Point defects in crystals that contain germanium compared by density of states near the Fermi level and defect formation energy

Tabulated are calculated density of states near the Fermi level and defect formation energy (PBEsol, VASP 6.6.1) for 10 point defects in crystals that contain germanium.

| crystal | crystal structure | defect | DOS within 0.4 eV of the Fermi level (states/eV per atom) | defect formation energy (eV) |
|---|---|---|---|---|
| Pt2SiGe | Pmma | Ge-on-Pt antisite (next to 2 Ge and 4 Si), cell of 32 atoms | 0.31 | 3.595 |
| HfAgGe | I4/mmm | Hf interstitial, cell of 31 atoms | 0.36 | 3.532 |
| W3Si5Ge | Fmm2 | Si vacancy (next to 1 Ge, 4 Si and 5 W), cell of 26 atoms | 0.34 | 2.694 |
| ZnGeAsP | R3m | Zn vacancy, cell of 27 atoms | 0.20 | 2.464 |
| Ge3Sn | P-4m2 | Ge vacancy (next to 2 Ge and 2 Sn), cell of 31 atoms | 0.25 | 1.692 |
| NaLiAu2Ge2 | Imm2 | Na vacancy, cell of 23 atoms | 0.32 | 1.683 |
| PdPtGe | P-62m | Pd vacancy, cell of 26 atoms | 0.24 | 0.994 |
| CaGaGe | P6_3/mmc | Ge-on-Ga antisite, cell of 36 atoms | 0.23 | 0.442 |
| Si2GeC | Cm | Ge-on-Si antisite (site 4 of 6), cell of 36 atoms | 0.20 | 0.274 |
| Ge5Sn3 | P-43m | Sn-on-Ge antisite (next to 1 Ge and 3 Sn), cell of 32 atoms | 0.07 | 0.009 |

Among these crystals, the Hf interstitial in HfAgGe shows the highest density of states near the Fermi level and the Sn-on-Ge antisite in Ge5Sn3 the lowest, with 0.36 states/eV per atom and 0.07 states/eV per atom. Crystals with a higher density of states near the Fermi level mostly have a higher defect formation energy as well. An exception is the Pd vacancy in PdPtGe: its density of states near the Fermi level is higher than that of the Zn vacancy in ZnGeAsP (0.24 states/eV per atom against 0.20 states/eV per atom), yet its defect formation energy is lower (0.994 eV against 2.464 eV).